# Band gaps for a set of crystals that contain oxygen

This entry covers 10 crystals that contain oxygen. Their band gaps were calculated with HSE06, using the unnamed code. Structures were relaxed beforehand with r2SCAN. Mean atomic masses are taken from the formulas.

| crystal | structure | mean atomic mass (u) | band gap (eV) |
|---|---|---|---|
| AlWO4 | P2_1/c | 45.80 | 0.00 |
| In2O3 | P-4m2 | 55.53 | 0.00 |
| Ba2HfRuO6 | P4/mmm | 65.02 | 0.00 |
| SrNiS2O | Cmcm | 45.29 | 0.00 |
| Y4PIO4 | C2/m | 57.75 | 0.86 |
| Nb2MoO8 | Cmm2 | 37.25 | 2.52 |
| SrBi2O6 | P-31m | 66.84 | 2.77 |
| WSnO5 | Cm | 54.65 | 3.63 |
| TeO2 | P2_12_12_1 | 53.20 | 4.25 |
| ScTaO4 | P2/c | 48.32 | 5.83 |

The mean atomic mass and the band gap show no clear relation in this table. In2O3 and WSnO5 match closely in mean atomic mass (55.53 u, 54.65 u). Their band gap values of 0.00 eV and 3.63 eV do not.